Using SIESTA 5.4.2 at the PBE level, we have calculated the density of states near the Fermi level and degree of spin polarisation near the Fermi level of 12 crystals that contain nickel. The results are collected in the table below. All structures had been optimised with PBEsol before the present calculations. Unlike the other columns, the mean atomic mass is determined by the formula and not by calculation.

```
crystal             DOS within 0.2 eV of the Fermi level (states/eV per atom)  degree of spin polarisation (%)  mean atomic mass (u)
MnNiRhSn (F-43m)                                                        0.732                            32.97                    84
Ni2Au (Immm)                                                            1.636                            75.85                   105
Sc2NiGeN4 (P-6m2)                                                       0.584                            52.64                    35
Fe2Ni2O (Cmmm)                                                          0.631                            60.59                    49
Ni2Pt (Immm)                                                            1.460                            71.45                   104
La2NiO4 (I4/mmm)                                                        0.265                            47.77                    57
Ba2NiMoSe6 (Fm-3m)                                                      0.828                            21.94                    90
Fe2CoNi (P4/mmm)                                                        1.153                            74.06                    57
La2HfNiO6 (P4/mmm)                                                      0.162                            14.20                    61
Mn2Co3Ni3 (P-4m2)                                                       1.340                            24.49                    58
CoNiPt2 (Cm)                                                            1.141                            59.88                   127
Ni3Pt (Cu3Au type)                                                      1.559                            67.72                    93
```

Values of the degree of spin polarisation near the Fermi level range from 14.20 % for La2HfNiO6 to 75.85 % for Ni2Au. In broad terms, the degree of spin polarisation near the Fermi level tends to be higher where the density of states near the Fermi level is higher. Comparing Mn2Co3Ni3 with Fe2Ni2O illustrates a departure from the trend. With a density of states near the Fermi level of 1.340 states/eV per atom against 0.631 states/eV per atom, Mn2Co3Ni3 might be expected to follow the pattern, yet its degree of spin polarisation near the Fermi level of 24.49 % is lower than the 60.59 % found for Fe2Ni2O. The mean degree of spin polarisation near the Fermi level is 66.35 % for the 3 crystals that contain platinum and 44.95 % for all others.